# Minimum direct gaps computed for crystals of space group Cmcm that contain oxygen

For 12 crystals of space group Cmcm that contain oxygen, the minimum direct gaps were calculated with PBE in GPAW and are given in the table. Mean atomic masses are taken from the chemical formula and are not results of the calculations.

```json
[
  {"crystal": "Y2HfO5", "mean atomic mass (u)": 54.5, "minimum direct gap (eV)": 4.471},
  {"crystal": "KAuO2", "mean atomic mass (u)": 67.0, "minimum direct gap (eV)": 1.855},
  {"crystal": "MgSO4", "mean atomic mass (u)": 20.1, "minimum direct gap (eV)": 5.603},
  {"crystal": "SrZnTeO", "mean atomic mass (u)": 74.1, "minimum direct gap (eV)": 1.360},
  {"crystal": "BaCdSeO", "mean atomic mass (u)": 86.2, "minimum direct gap (eV)": 1.052},
  {"crystal": "Y2ZrO5", "mean atomic mass (u)": 43.6, "minimum direct gap (eV)": 4.492},
  {"crystal": "WO3", "mean atomic mass (u)": 58.0, "minimum direct gap (eV)": 1.426},
  {"crystal": "ZnSn2O5", "mean atomic mass (u)": 47.8, "minimum direct gap (eV)": 1.062},
  {"crystal": "SrHgTeO", "mean atomic mass (u)": 108.0, "minimum direct gap (eV)": 0.159},
  {"crystal": "Zr3N2O3", "mean atomic mass (u)": 43.7, "minimum direct gap (eV)": 2.911},
  {"crystal": "CdSn2O5", "mean atomic mass (u)": 53.7, "minimum direct gap (eV)": 0.545},
  {"crystal": "Y2TiO5", "mean atomic mass (u)": 38.2, "minimum direct gap (eV)": 3.285}
]
```

A tendency is seen for the mean atomic mass to be lower in crystals whose minimum direct gap is larger. KAuO2 does not follow this tendency. Compared with ZnSn2O5, it has the larger minimum direct gap (1.855 eV against 1.062 eV), but the higher mean atomic mass (67.0 u against 47.8 u). A mean minimum direct gap of 4.083 eV is found for the 3 crystals that contain yttrium, compared with 1.775 eV for the rest.

It cannot be concluded from these calculations that all of the crystals can be made. Several exist only on paper.